## Table of ionisation energy and band gap for films that contain zinc

Each row holds one of 14 films that contain zinc. The columns give the ionisation energy and band gap, calculated with WC in SIESTA. The crystal structures had been relaxed with PBEsol before these calculations.

| crystal | crystal structure | film | ionisation energy (eV) | band gap (eV) |
|---|---|---|---|---|
| Mg2Zn3S5(11-20) | R3m | 3.9 Å | 6.40 | 3.50 |
| TiZnO3(0001) | R-3 | 9.2 Å | 6.52 | 3.21 |
| ZnSiO3(001) | C2/m | 11.0 Å | 7.69 | 3.04 |
| Mg3ZnO4(10-10) | – | 12 Å, Zn at the surface | 5.79 | 2.36 |
| ZnCd2Te2Se(11-20) | P3m1 | 4.4 Å | 5.47 | 2.30 |
| Mg3Zn2O5(110) | I4/mmm | 8.5 Å | 4.64 | 2.08 |
| MgZn2O3(100) | Cmc2_1 | 9.7 Å | 6.40 | 2.04 |
| ZnCd2SeS2(100) | Imm2 | 8.1 Å | 6.01 | 1.98 |
| ZnCd3Se3S(010) | Cm | 8.3 Å | 5.97 | 1.92 |
| ZnO(100) | P4_2/mnm | 5.5 Å | 5.29 | 1.74 |
| ZnBe3Se2S2(11-20) | R3m | 5.4 Å | 6.12 | 1.71 |
| ZnCdHgTe3(010) | Imm2 | 9.0 Å | 5.12 | 1.39 |
| ZnHg3Te2Se2(010) | Cm | 6.6 Å | 5.09 | 1.27 |
| ZnSb(010) | Pbca | 7.7 Å | 4.48 | 0.58 |

Mg2Zn3S5(11-20) has the largest band gap, with 3.50 eV. ZnSb(010) has the smallest, with 0.58 eV. The ionisation energy and the band gap tend to rise together. Where the ionisation energy is higher, the band gap is mostly larger too. ZnBe3Se2S2(11-20) and Mg3Zn2O5(110) form an exception. The ionisation energy of ZnBe3Se2S2(11-20) is 6.12 eV, against 4.64 eV for Mg3Zn2O5(110). The band gap of ZnBe3Se2S2(11-20) is 1.71 eV, which is smaller than the 2.08 eV of Mg3Zn2O5(110). TiZnO3(0001) and MgZn2O3(100) have nearly the same ionisation energy, at 6.52 eV and 6.40 eV. Their values of the band gap differ clearly, at 3.21 eV and 2.04 eV.